This table holds calculated distance to the site's neighbours, change in volume per atom, maximum atomic spin moment and density of states near the Fermi level of 12 point defects in crystals that contain manganese. Method: PBEsol, program: VASP 6.6.1.

| crystal | crystal structure | defect | mean distance to neighbours (Å) | change in volume (%) | max. spin moment of an atom (μB) | DOS within 0.4 eV of the Fermi level (states/eV per atom) |
|---|---|---|---|---|---|---|
| Mn3Fe4 | R-3m | 6.25% Co | 2.414 | 0.111 | 1.995 | 1.258 |
| MnAl4Ni3 | P4/mmm | 12.5% Ge | 2.468 | 0.308 | 2.069 | 0.455 |
| Mn2P | P-62m | S-doped, cell of 27 atoms | 2.254 | -0.475 | 2.510 | 0.937 |
| MnCo4Ni3 | P-4m2 | 12.5% Fe | 2.453 | 0.239 | 2.950 | 1.151 |
| MnNi3 | Cu3Au type | Cu-doped, cell of 32 atoms | 2.476 | -0.368 | 3.007 | 1.122 |
| MnNi6Pd | P4/mmm | 16.7% Zn | 2.513 | 2.600 | 3.109 | 1.277 |
| MnCoNi3Pt3 | P4mm | 8.33% Fe | 2.582 | -0.851 | 3.381 | 1.179 |
| MnFe2Ni5Pt4 | P4mm | 10% Au | 2.655 | 2.392 | 3.461 | 0.942 |
| Mn2Pt2SnSb | R3m | 12.5% Cr | 2.654 | -0.059 | 3.681 | 0.445 |
| MnS | rock salt | 25% Cr | 2.473 | -0.291 | 3.823 | 0.645 |
| Li2MgMnPd4 | R-3m | 6.25% In | 2.843 | 1.841 | 3.849 | 0.334 |
| LiMnPd2 | Heusler | Bi-doped, cell of 32 atoms | 2.734 | 3.338 | 3.862 | 0.366 |

A larger distance to the site's neighbours is mostly found in crystals whose maximum atomic spin moment is larger. An exception: MnS with 25% Cr has a larger maximum atomic spin moment than MnCoNi3Pt3 with 8.33% Fe (3.823 μB against 3.381 μB), while its distance to the site's neighbours is smaller (2.473 Å against 2.582 Å). Of all crystals here, Li2MgMnPd4 with 6.25% In has the largest distance to the site's neighbours and S-doped Mn2P the smallest.